Surface energy, work function and mean nearest-neighbour distance in films that contain niobium

Calculations with PBEsol in VASP 6.6.1 provide the surface energy, work function and mean nearest-neighbour distance of the 8 films that contain niobium compiled below.

```
crystal      crystal structure    film  surface energy (J/m²)  work function (eV)  mean nearest-neighbour distance (Å)
NbO2(100)                 C2/m  12.2 Å                   1.43               2.861                                 1.91
Nb4N3(100)              I4/mmm  10.9 Å                   1.85               3.264                                 2.11
NbP2(100)                 C2/m  15.4 Å                   2.44               3.712                                 2.42
TiNbO4(100)              I-4m2   3.9 Å                   0.62               3.993                                 1.87
NbP(110)                I4_1md   8.2 Å                   2.49               4.002                                 2.46
NbGe2(0001)             P6_222   6.8 Å                   2.02               4.232                                 2.67
NbB2(11-20)             P6/mmm   9.3 Å                   2.97               4.742                                 1.98
NbNi3(100)                Pmmn   4.2 Å                   2.45               4.876                                 2.42
```

Across the table, surface energy and work function tend to increase together: crystals with a higher surface energy mostly have a larger work function. Comparing Nb4N3(100) with TiNbO4(100) gives a counterexample. The surface energy of Nb4N3(100) (1.85 J/m²) exceeds that of TiNbO4(100) (0.62 J/m²), while the work function of Nb4N3(100) (3.264 eV) is smaller than that of TiNbO4(100) (3.993 eV).